Crystals that contain silicon: maximum zone-centre phonon frequency without LO shift, density, elastic constant C12 and volume per atom

Calculations with PET-OMAD-S in UPET were performed for 10 crystals that contain silicon, and the resulting maximum zone-centre phonon frequency without LO shift, density, elastic constant C12 and volume per atom are collected in the table below.

\begin{tabular}{lrrrr}
\hline
crystal & max. phonon at Γ, no LO shift (cm⁻¹) & density (g/cm³) & C12 (GPa) & volume per atom (Å³) \\
\hline
OsSi (P2\_13) & 467.46 & 13.587 & 186.40 & 13.341 \\
TaWSi2C4 (P3m1) & 768.12 & 8.207 & 125.81 & 11.862 \\
ZrFe2Si2 (I4/mmm) & 463.74 & 6.405 & 116.77 & 13.433 \\
NbSiC2 (R3m) & 719.93 & 4.949 & 103.30 & 12.165 \\
Ti2Pt2SiGe (P-4m2) & 341.21 & 9.589 & 94.80 & 16.931 \\
Si3Pb3N8 (P-6) & 892.62 & 7.119 & 83.40 & 13.627 \\
Sc2ZnCuSi4 (P-4m2) & 366.19 & 4.519 & 79.19 & 15.210 \\
Si7Ge (R3m) & 497.62 & 2.751 & 53.20 & 20.317 \\
SiSn2Pb (P3m1) & 399.62 & 6.113 & 31.68 & 32.104 \\
Si7Ge8Sn (P-4m2) & 396.00 & 4.224 & 29.69 & 22.023 \\
\hline
\end{tabular}

- OsSi is found to have the highest density in the table (13.587 g/cm³), while Si7Ge has the lowest (2.751 g/cm³).
- A higher elastic constant C12 tends to go with a higher density in this table.
- An exception is found in ZrFe2Si2 and Ti2Pt2SiGe: ZrFe2Si2 has the higher elastic constant C12 of the two (116.77 GPa against 94.80 GPa), yet its density is lower than that of Ti2Pt2SiGe (6.405 g/cm³ against 9.589 g/cm³).